The table below covers 10 point defects in crystals that contain nitrogen and gives the distance to the site's neighbours, gap between filled and empty levels and change in volume per atom of each. HSE06 calculations in the unnamed plane-wave code supply every value.

```
crystal,crystal structure,defect,mean distance to neighbours (Å),gap between filled and empty levels (eV),change in volume (%)
Mg2PN3,Cmc2_1,25% As,1.7765,4.78,2.7
BN,wurtzite,"Ga-doped, cell of 72 atoms",1.7885,6.48,2.3
CuPN2,I-42d,6.25% Mo,1.8926,1.81,1.8
Si2N2O,Cmc2_1,"Sn-doped, cell of 40 atoms",1.9647,5.62,2.5
InN,wurtzite,6.25% Mn,2.0238,0.49,-1.5
Si3N4,P6_3/m,4.17% Pb,2.0421,4.27,2.5
GaN,rock salt,6.25% Co,2.0468,2.10,-1.1
Ge3N4,P6_3/m,"Te-doped, cell of 28 atoms",2.0822,2.11,1.4
Zn3N2,Ia-3,"Li-doped, cell of 40 atoms",2.1408,0.00,-0.6
TaNO,P2_1/c,12.5% P,2.3554,2.17,5.8
```

The gap between filled and empty levels ranges from 0.00 eV for Li-doped Zn3N2 to 6.48 eV for Ga-doped BN. A larger change in volume per atom generally goes with a larger gap between filled and empty levels in this table. TaNO with 12.5% P breaks the pattern relative to Ga-doped BN. Its change in volume per atom is larger (5.8 % against 2.3 %), while its gap between filled and empty levels is smaller (2.17 eV against 6.48 eV).